### Comparison of formation energy, volume per atom, density and Fermi velocity across crystals that contain antimony

The table below lists the formation energy, volume per atom, density and Fermi velocity of 8 crystals that contain antimony, as calculated with PBE in GPAW 26.7.0.

<table>
<tr><th>crystal</th><th>structure</th><th>formation energy (eV/atom)</th><th>volume per atom (Å³)</th><th>density (g/cm³)</th><th>mean Fermi velocity (×10⁵ m/s)</th></tr>
<tr><td>CuSbTe2</td><td>R-3m</td><td>-0.0140</td><td>25.8</td><td>7.075</td><td>7.93</td></tr>
<tr><td>NiSb</td><td>rock salt</td><td>0.0031</td><td>18.2</td><td>8.254</td><td>8.52</td></tr>
<tr><td>CuAuSb2</td><td>P-3m1</td><td>-0.0267</td><td>22.0</td><td>9.500</td><td>7.95</td></tr>
<tr><td>MnNiSb</td><td>half-Heusler</td><td>-0.1925</td><td>17.1</td><td>7.607</td><td>7.88</td></tr>
<tr><td>AuSbTe2</td><td>R3m</td><td>-0.0562</td><td>27.8</td><td>8.572</td><td>8.06</td></tr>
<tr><td>PdPtBiSb</td><td>P3m1</td><td>-0.3500</td><td>22.3</td><td>11.751</td><td>7.03</td></tr>
<tr><td>InAuSb2</td><td>P-4m2</td><td>0.0243</td><td>33.0</td><td>6.978</td><td>6.42</td></tr>
<tr><td>InCuAuSb</td><td>P3m1</td><td>-0.1158</td><td>21.4</td><td>9.645</td><td>9.53</td></tr>
</table>

A tendency can be seen in the table: where the density is higher, the formation energy is usually lower. An exception to this is found in CuAuSb2 and MnNiSb. The density of CuAuSb2 is higher (9.500 g/cm³ against 7.607 g/cm³), yet its formation energy is higher, at -0.0267 eV/atom compared with -0.1925 eV/atom. The highest formation energy in the table is found for InAuSb2, at 0.0243 eV/atom, and the lowest formation energy for PdPtBiSb, at -0.3500 eV/atom.